### Calculated densities of states near the Fermi level of crystals that contain silicon

For 11 crystals that contain silicon, the table lists densities of states near the Fermi level as calculated at the PBEsol level in Quantum ESPRESSO. All structures used here had first been relaxed with PBE. I did not calculate the mean atomic mass. It follows from the chemical formula.

| crystal | structure | mean atomic mass (u) | DOS within 0.2 eV of the Fermi level (states/eV per atom) |
|---|---|---|---|
| SiC | NiAs type | 20.05 | 0.12 |
| Si2C | P3m1 | 22.73 | 0.19 |
| Si3C | P3m1 | 24.07 | 0.22 |
| Co2NiSi6 | P-3m1 | 38.34 | 0.23 |
| Pt2SiGe | Pmc2_1 | 122.72 | 0.25 |
| SiGe | NiAs type | 50.36 | 0.37 |
| TiSiGe | F222 | 49.53 | 0.37 |
| SrSi | Cmcm | 57.85 | 0.39 |
| TiPdSi2 | Pmn2_1 | 52.61 | 0.43 |
| CoRuSi2 | P4/mmm | 54.04 | 0.44 |
| Zr3Ni2PdSi3 | P3m1 | 64.64 | 0.57 |

Crystals with a higher mean atomic mass mostly have a higher density of states near the Fermi level as well. The tendency does not hold for Pt2SiGe and TiPdSi2. Although Pt2SiGe has the higher mean atomic mass, 122.72 u compared with 52.61 u, its density of states near the Fermi level of 0.25 states/eV per atom is lower than the 0.43 states/eV per atom of TiPdSi2. The density of states near the Fermi level ranges from 0.12 states/eV per atom for SiC to 0.57 states/eV per atom for Zr3Ni2PdSi3.